Calculated lattice parameter a and minimum direct gap of crystals of space group R-3c

Calculations with revTPSS in VASP give the lattice parameter a and minimum direct gap of the 6 crystals of space group R-3c listed below.

```json
[
  {"crystal": "LaScO3", "a (Å)": 5.786, "minimum direct gap (eV)": 4.162},
  {"crystal": "ScBiO3", "a (Å)": 5.776, "minimum direct gap (eV)": 2.127},
  {"crystal": "TaAgO3", "a (Å)": 5.526, "minimum direct gap (eV)": 1.897},
  {"crystal": "LiBiO3", "a (Å)": 5.427, "minimum direct gap (eV)": 0.773},
  {"crystal": "InBO3", "a (Å)": 4.882, "minimum direct gap (eV)": 3.248},
  {"crystal": "ScBO3", "a (Å)": 4.797, "minimum direct gap (eV)": 4.424}
]
```

The lattice parameter a ranges from 4.797 Å for ScBO3 to 5.786 Å for LaScO3. No clear connection between the lattice parameter a and the minimum direct gap appears among these crystals. Nearly the same lattice parameter a does not mean the same minimum direct gap, as LaScO3 (5.786 Å, 4.162 eV) and ScBiO3 (5.776 Å, 2.127 eV) show.